## Computed bulk modulus, minimum optical phonon frequency and transverse speed of sound across crystals that contain arsenic

The values below are bulk modulus, minimum optical phonon frequency and transverse speed of sound of 15 crystals that contain arsenic, computed with PET-OMAD-S as implemented in UPET 0.3.1.

```
crystal               bulk modulus (GPa)  min. optical phonon at Γ (cm⁻¹)  transverse speed of sound (km/s)
MoAs (I4_1md)                     189.39                              119                              2.77
Al2AsP (R-3m)                      92.35                              118                              3.32
HfMoAsC (P3m1)                    192.19                              116                              3.09
Al3AsP2 (I-4m2)                    77.89                               98                              3.76
Al4AsP3 (P-4m2)                    78.87                               89                              3.87
Ga2AsP (Pmn2_1)                    69.79                               68                              2.91
AlAs (wurtzite)                    70.34                               63                              3.09
HfNb2MoAs4 (Pmm2)                 153.19                               60                              3.13
Ga2InSbAs2 (I-4m2)                 54.22                               55                              2.27
InBSbAs (R3m)                      67.42                               54                              2.48
Al2GaSb2As (P3m1)                  53.96                               42                              2.54
Ga2InAs3 (P3m1)                    59.12                               39                              2.38
Al3Ga2In2As7 (I-4m2)               62.12                               39                              2.56
Al7SbAs5P (R3m)                    66.09                               36                              3.08
Al2In4Sb2AsP3 (Cm)                 58.38                               33                              2.32
```

Crystals with a higher minimum optical phonon frequency mostly have a higher bulk modulus as well, though not without exception. Against this tendency, Ga2InSbAs2 combines a higher minimum optical phonon frequency than Al7SbAs5P (55 cm⁻¹ against 36 cm⁻¹) with a bulk modulus that is lower (54.22 GPa against 66.09 GPa). The highest bulk modulus in the table belongs to HfMoAsC (192.19 GPa), the lowest to Al2GaSb2As (53.96 GPa). MoAs and Al2AsP have nearly the same minimum optical phonon frequency, 119 cm⁻¹ and 118 cm⁻¹, but clearly different bulk modulus: 189.39 GPa against 92.35 GPa.